# Calculated band gap, density and volume per atom of crystals of the CdI2 type

This table brings together the band gap, density and volume per atom of 7 crystals of the CdI2 type. The numbers come from calculations with vdW-DF3-opt2 in Quantum ESPRESSO.

```
crystal	band gap (eV)	density (g/cm³)	volume per atom (Å³)
HfTe2	0.00	8.1	29.61
SnSe2	0.27	5.9	26.12
ZrSe2	0.15	5.5	25.02
HfS2	0.86	6.1	21.87
SiSe2	0.33	4.8	21.62
SiS2	1.31	2.8	18.14
SiO2	5.98	3.5	9.54
```

Among these crystals, HfTe2 has the largest volume per atom, at 29.61 Å³, while SiO2 has the smallest volume per atom, at 9.54 Å³. The volume per atom and the band gap pull in opposite directions. A larger volume per atom usually means a smaller band gap. Not every crystal fits, though. SnSe2 has a volume per atom of 26.12 Å³ against 25.02 Å³ for ZrSe2, but its band gap, at 0.27 eV, is larger than the 0.15 eV of ZrSe2. In the series SiO2 9.54 Å³, SiS2 18.14 Å³, SiSe2 21.62 Å³, only one element changes, moving down its group, and the volume per atom rises at every step.